Table of computed formation energy, Fermi velocity and lattice parameter a for crystals of the NiAs type

This table gives calculated values of the formation energy, Fermi velocity and lattice parameter a for 13 crystals of the NiAs type. The calculations used LDA and were carried out in Quantum ESPRESSO.

<table>
<tr><th>crystal</th><th>formation energy (eV/atom)</th><th>mean Fermi velocity (×10⁵ m/s)</th><th>a (Å)</th></tr>
<tr><td>TiSi</td><td>-0.416</td><td>2.98</td><td>3.3728</td></tr>
<tr><td>CrP</td><td>-0.628</td><td>3.62</td><td>3.0177</td></tr>
<tr><td>CuSn</td><td>-0.065</td><td>11.68</td><td>4.0702</td></tr>
<tr><td>NiSe</td><td>-0.298</td><td>4.43</td><td>3.6211</td></tr>
<tr><td>GaSi</td><td>0.299</td><td>12.07</td><td>3.7839</td></tr>
<tr><td>ZrS</td><td>-1.879</td><td>4.03</td><td>3.3362</td></tr>
<tr><td>CoSi</td><td>-0.481</td><td>5.61</td><td>3.3128</td></tr>
<tr><td>NbN</td><td>-1.569</td><td>4.89</td><td>2.9419</td></tr>
<tr><td>SiGe</td><td>0.290</td><td>10.95</td><td>3.7185</td></tr>
<tr><td>PdSb</td><td>-0.452</td><td>8.20</td><td>4.0599</td></tr>
<tr><td>AuSn</td><td>-0.209</td><td>11.43</td><td>4.2911</td></tr>
<tr><td>RhAs</td><td>-0.398</td><td>5.99</td><td>3.6571</td></tr>
<tr><td>ZrSe</td><td>-1.459</td><td>3.81</td><td>3.4538</td></tr>
</table>

Of all the entries, GaSi shows the highest Fermi velocity (12.07 ×10⁵ m/s), while TiSi shows the lowest Fermi velocity (2.98 ×10⁵ m/s). The lattice parameter a and the Fermi velocity vary largely in the same direction: a larger lattice parameter a usually coincides with a higher Fermi velocity. TiSi and NbN do not follow the tendency. The lattice parameter a is 3.3728 Å for TiSi and 2.9419 Å for NbN, so larger for TiSi, while the Fermi velocity of TiSi (2.98 ×10⁵ m/s) is lower than that of NbN (4.89 ×10⁵ m/s).